Here are density, formation energy and lattice parameter a of 8 crystals of space group Pmm2 that contain germanium. Every number comes from a WC calculation in SIESTA 5.4.2.

```
crystal      density (g/cm³)  formation energy (eV/atom)  a (Å)
TiWGe2                  10.1                     -0.1623   3.10
Ge4TeSe2S                5.4                     -0.2322   3.98
TiVGe2                   6.8                     -0.3370   2.91
TiNbGe2                  7.3                     -0.3883   2.97
GePbSeS                  6.3                     -0.3987   4.05
HfTi3Si2Ge2              6.9                     -0.5284   3.71
ZrTi3Si2Ge2              5.7                     -0.5567   3.72
ZrTiSiGe                 6.0                     -0.5806   3.84
```

Of all entries, GePbSeS has the largest lattice parameter a, at 4.05 Å. TiVGe2 has the smallest, at 2.91 Å. In most cases, the crystal with the higher density has the smaller lattice parameter a. TiWGe2 and TiVGe2 do not fit the tendency. The density of TiWGe2 is higher (10.1 g/cm³ against 6.8 g/cm³), while its lattice parameter a is larger (3.10 Å against 2.91 Å). With density at 6.8 g/cm³ and 6.9 g/cm³, TiVGe2 and HfTi3Si2Ge2 are almost equal there, yet their lattice parameter a differs: 2.91 Å against 3.71 Å.